Point defects in crystals that contain aluminium, calculated distance to the site's neighbours and change in volume per atom

For 6 point defects in crystals that contain aluminium, the distance to the site's neighbours and change in volume per atom were calculated at the SevenNet-0 level in SevenNet 0.13.0. The results are tabulated below.

```
crystal     crystal structure                      defect  mean distance to neighbours (Å)  change in volume (%)
BaAl2Se2S2               Cccm   O-doped, cell of 28 atoms                            1.775                −1.863
Al3InN4                 Pm-3m                     3.12% C                            2.152                 0.420
Al                        hcp  Mn-doped, cell of 48 atoms                            2.777                −0.925
EuAl2Si2                P-3m1                    16.7% Bi                            2.893                 6.240
VAl3                   I4/mmm                      20% Cr                            2.735                −0.779
Mn2Al5                 P4/mbm                      25% Zn                            2.787                 4.798
```

The upper end of the change in volume per atom range was 6.240 %, for EuAl2Si2 with 16.7% Bi. The lower end was −1.863 %, for O-doped BaAl2Se2S2. In most cases, the crystals with the larger change in volume per atom also showed the larger distance to the site's neighbours. Al3InN4 with 3.12% C and Mn-doped Al went against this trend. Al3InN4 with 3.12% C had the larger change in volume per atom of the two (0.420 % against −0.925 %), yet its distance to the site's neighbours was smaller: 2.152 Å against 2.777 Å.